Calculated volume per atom and longitudinal speed of sound of crystals of three elements

Here I report calculated volume per atom and longitudinal speed of sound for 19 crystals of three elements. All values come from PET-OMat-S calculations carried out in UPET 0.3.1.

\begin{tabular}{lrrr}
\hline
crystal & structure & volume per atom (Å³) & longitudinal speed of sound (km/s) \\
\hline
Au2SiS3 & Cc & 27.47 & 2.5 \\
Pb4Se3S & Pm-3m & 29.30 & 3.2 \\
ThLaAg4 & P6/mmm & 24.09 & 3.2 \\
CuAg2Sn & Pmn2\_1 & 17.83 & 3.4 \\
LaPr3Mg8 & P-4m2 & 27.69 & 3.8 \\
FeCoPt2 & Pmmm & 13.11 & 3.9 \\
Mg3Te2Se & C222 & 28.12 & 4.0 \\
Al4Te3S & Pm-3m & 23.65 & 4.2 \\
VPtSi & P-62m & 14.50 & 5.2 \\
AlInP2 & P-4m2 & 23.43 & 5.8 \\
Ni4Si3Ge & Pm & 12.50 & 6.0 \\
Al6As5P & P3m1 & 23.08 & 6.0 \\
GeSn3O8 & P-4m2 & 13.40 & 6.1 \\
Al7In2Ni6 & R3 & 14.71 & 6.2 \\
HfTiN2 & P-3m1 & 11.15 & 6.5 \\
Mn3SO6 & R3 & 10.50 & 6.7 \\
Al5As2P3 & R3m & 21.90 & 6.8 \\
TiNb2N3 & I4/mmm & 10.63 & 7.7 \\
CrMo3N4 & P2/m & 9.64 & 8.4 \\
\hline
\end{tabular}

The volume per atom ranges from 9.64 Å³ for CrMo3N4 to 29.30 Å³ for Pb4Se3S. In general, the volume per atom is smaller where the longitudinal speed of sound is higher, although the trend is not strict. An exception is found for Al6As5P and FeCoPt2: the longitudinal speed of sound of Al6As5P is higher (6.0 km/s against 3.9 km/s), yet its volume per atom is larger (23.08 Å³ against 13.11 Å³). Likewise, the longitudinal speed of sound of Al5As2P3 (6.8 km/s) is higher than that of Ni4Si3Ge (6.0 km/s), while the volume per atom of Al5As2P3 (21.90 Å³) is larger than that of Ni4Si3Ge (12.50 Å³). The mean volume per atom is 10.47 Å³ for the 3 crystals that contain nitrogen and 20.33 Å³ for those that do not.